The values below are calculated with PBE in GPAW and cover the minimum direct gaps of 9 crystals that contain boron. The calculations start from structures relaxed with rev-vdW-DF2. Unlike the other columns, the mean atomic mass comes directly from the formula rather than from the calculations.

```
crystal   structure  mean atomic mass (u)  minimum direct gap (eV)
BAs           P-6m2                  42.9                    0.640
AlB7N8         Amm2                  13.4                    3.064
AlB3N4         Pmm2                  14.4                    2.638
AlB3As4        Pmm2                  44.9                    0.965
GaB5P3N3      P-6m2                  21.6                    0.623
BSbN2         P-3m1                  40.1                    2.174
BN            P-6m2                  12.4                    4.344
AlBN2         P-62m                  16.5                    2.556
B2PN          P-6m2                  16.7                    0.526
```

With 4.344 eV, BN tops the table in minimum direct gap, and B2PN comes last with 0.526 eV. The data show a broad trend in which the minimum direct gap is smaller where the mean atomic mass is higher. The tendency does not hold for AlB3As4 and B2PN. With a mean atomic mass of 44.9 u, AlB3As4 exceeds B2PN (16.7 u) in this respect, but its minimum direct gap of 0.965 eV is larger than that of B2PN, which is 0.526 eV. AlBN2 and B2PN have nearly the same mean atomic mass (16.5 u and 16.7 u), but their minimum direct gap differs clearly (2.556 eV against 0.526 eV).